### Table of mean nearest-neighbour distance and minimum direct gap for films with (111) faces that contain chlorine

The table lists mean nearest-neighbour distance and minimum direct gap for 14 films with (111) faces that contain chlorine. All values were calculated with PBEsol in GPAW 26.7.0.

| crystal | crystal structure | film | mean nearest-neighbour distance (Å) | minimum direct gap (eV) |
|---|---|---|---|---|
| SrCl2(111) | fluorite | 16.0 Å | 2.990 | 5.50 |
| CaBrCl(111) | – | 8 Å, Br at the surface | 2.903 | 4.92 |
| CaCl2(111) | – | 8 Å, Cl at the surface | 2.862 | 5.23 |
| CaClF(111) | – | 8 Å, F at the surface | 2.778 | 5.02 |
| Cs2TeCl6(111) | Fm-3m | 12.0 Å | 2.776 | 2.78 |
| Cs2HfCl6(111) | Fm-3m | 17.8 Å | 2.704 | 4.16 |
| Cs2TiCl6(111) | Fm-3m | 17.6 Å | 2.613 | 2.30 |
| Cs2GeCl6(111) | Fm-3m | 17.7 Å | 2.593 | 2.23 |
| Rb2TiCl6(111) | Fm-3m | 11.4 Å | 2.576 | 2.23 |
| Sr3Cl2F4(111) | – | 10 Å, Cl at the surface | 2.569 | 5.34 |
| Rb2PdCl6(111) | Fm-3m | 5.7 Å | 2.546 | 1.56 |
| Ge4Cl(111) | – | 13 Å, H-capped, Cl at the surface | 2.340 | 0.22 |
| Si4Cl(111) | – | 13 Å, H-capped, Cl at the surface | 2.239 | 1.52 |
| Si3Cl(111) | – | 9 Å, H-capped, Cl at the surface | 2.212 | 1.45 |

Crystals with a larger mean nearest-neighbour distance mostly have a larger minimum direct gap as well. The tendency does not hold for every pair. For Cs2TeCl6(111), the mean nearest-neighbour distance is larger than for Sr3Cl2F4(111) (2.776 Å and 2.569 Å), but the minimum direct gap is smaller (2.78 eV and 5.34 eV). Compare Rb2TiCl6(111) with Sr3Cl2F4(111). Their mean nearest-neighbour distance values, 2.576 Å and 2.569 Å, are nearly the same. Their minimum direct gap values, 2.23 eV and 5.34 eV, are clearly different.